Computed density, band gap and mean nearest-neighbour distance for crystals that contain oxygen

We calculated the density, band gap and mean nearest-neighbour distance of 13 crystals that contain oxygen. The method was optB88-vdW. The calculations ran in SIESTA 5.4.2. Note the difference between the columns. The mean atomic mass follows from the formula, not from the calculations.

```json
[
  {"crystal": "ZnBeO2 (P3m1)", "density (g/cm³)": 4.638, "band gap (eV)": 2.3, "mean atomic mass (u)": 27, "mean nearest-neighbour distance (Å)": 1.73},
  {"crystal": "HfTi3O8 (I-42m)", "density (g/cm³)": 5.996, "band gap (eV)": 2.5, "mean atomic mass (u)": 38, "mean nearest-neighbour distance (Å)": 1.91},
  {"crystal": "CaCu2O3 (Pmmn)", "density (g/cm³)": 4.825, "band gap (eV)": 0.0, "mean atomic mass (u)": 36, "mean nearest-neighbour distance (Å)": 1.95},
  {"crystal": "V2AgSbO6 (R3)", "density (g/cm³)": 5.489, "band gap (eV)": 0.0, "mean atomic mass (u)": 43, "mean nearest-neighbour distance (Å)": 1.96},
  {"crystal": "MgZn3O4 (P3m1)", "density (g/cm³)": 4.836, "band gap (eV)": 1.4, "mean atomic mass (u)": 36, "mean nearest-neighbour distance (Å)": 1.99},
  {"crystal": "TaAlN2O (Fmmm)", "density (g/cm³)": 6.881, "band gap (eV)": 0.0, "mean atomic mass (u)": 50, "mean nearest-neighbour distance (Å)": 1.99},
  {"crystal": "HfTiO4 (I-4m2)", "density (g/cm³)": 6.226, "band gap (eV)": 2.2, "mean atomic mass (u)": 48, "mean nearest-neighbour distance (Å)": 1.99},
  {"crystal": "LaAl2BiO6 (R32)", "density (g/cm³)": 7.390, "band gap (eV)": 2.6, "mean atomic mass (u)": 50, "mean nearest-neighbour distance (Å)": 2.04},
  {"crystal": "BaTi2PbO6 (R3m)", "density (g/cm³)": 6.881, "band gap (eV)": 2.4, "mean atomic mass (u)": 54, "mean nearest-neighbour distance (Å)": 2.05},
  {"crystal": "LiNb2O5 (Cmmm)", "density (g/cm³)": 4.583, "band gap (eV)": 0.0, "mean atomic mass (u)": 34, "mean nearest-neighbour distance (Å)": 2.08},
  {"crystal": "LaY2ScO6 (Cm)", "density (g/cm³)": 5.470, "band gap (eV)": 3.7, "mean atomic mass (u)": 46, "mean nearest-neighbour distance (Å)": 2.21},
  {"crystal": "WSO (P-6m2)", "density (g/cm³)": 8.698, "band gap (eV)": 0.0, "mean atomic mass (u)": 77, "mean nearest-neighbour distance (Å)": 2.26},
  {"crystal": "BaSrZr2O6 (P4/mmm)", "density (g/cm³)": 5.653, "band gap (eV)": 3.2, "mean atomic mass (u)": 50, "mean nearest-neighbour distance (Å)": 2.27}
]
```

Crystals with a higher density mostly have a higher mean atomic mass as well. Not every pair follows the trend. For HfTi3O8, the density is 5.996 g/cm³ and the mean atomic mass is 38 u. For LaY2ScO6, they are 5.470 g/cm³ and 46 u. So HfTi3O8 has the higher density but the lower mean atomic mass. Compare LaY2ScO6 with HfTi3O8. LaY2ScO6 has the heavier atoms. But its volume per atom is 13.895 Å³, while that of HfTi3O8 is 10.386 Å³. Because density is mass over volume, the larger volume makes LaY2ScO6 the less dense crystal. HfTiO4 and BaSrZr2O6 also depart from the tendency: HfTiO4 has the higher density (6.226 g/cm³ against 5.653 g/cm³), yet its mean atomic mass is lower (48 u against 50 u). The atoms of BaSrZr2O6 are heavier than those of HfTiO4. Yet BaSrZr2O6 has the lower density. The reason is the volume per atom: 14.786 Å³ for BaSrZr2O6, 12.907 Å³ for HfTiO4. The extra volume more than makes up for the heavier atoms.